The table lists the density, lattice parameter c and volume per atom of 6 crystals of space group R3m that contain fluorine, calculated with SevenNet-l3i5 in SevenNet. Of the listed quantities, the mean atomic mass is the one that does not depend on the calculations, since the formula determines it.

```
crystal,density (g/cm³),mean atomic mass (u),c (Å),volume per atom (Å³)
HfPbO2F2,8.9,75.95,20.4670,14.23
BaSrNF,5.0,64.49,19.6960,21.53
BaHfO2F2,7.2,64.30,20.6141,14.93
BaCeO2F2,5.7,57.91,20.9633,16.97
SrHfO2F2,6.9,56.02,19.5136,13.56
CaHfO2F2,6.4,48.09,18.7665,12.49
```

On the whole, the volume per atom and the lattice parameter c rise together: where the volume per atom is larger, the lattice parameter c is mostly larger too. Compare BaSrNF with BaHfO2F2: the volume per atom is larger for BaSrNF (21.53 Å³) than for BaHfO2F2 (14.93 Å³), while the lattice parameter c of BaSrNF (19.6960 Å) is smaller than that of BaHfO2F2 (20.6141 Å). This is an exception to the tendency. Averaged over the 3 crystals that contain barium, the lattice parameter c comes to 20.4245 Å, compared with 19.5824 Å for the rest. Going down the group in the series CaHfO2F2 18.7665 Å, SrHfO2F2 19.5136 Å, BaHfO2F2 20.6141 Å, the lattice parameter c rises without interruption. With 20.9633 Å, the lattice parameter c of BaCeO2F2 is the largest in the table. The lattice parameter c of CaHfO2F2, 18.7665 Å, is the smallest.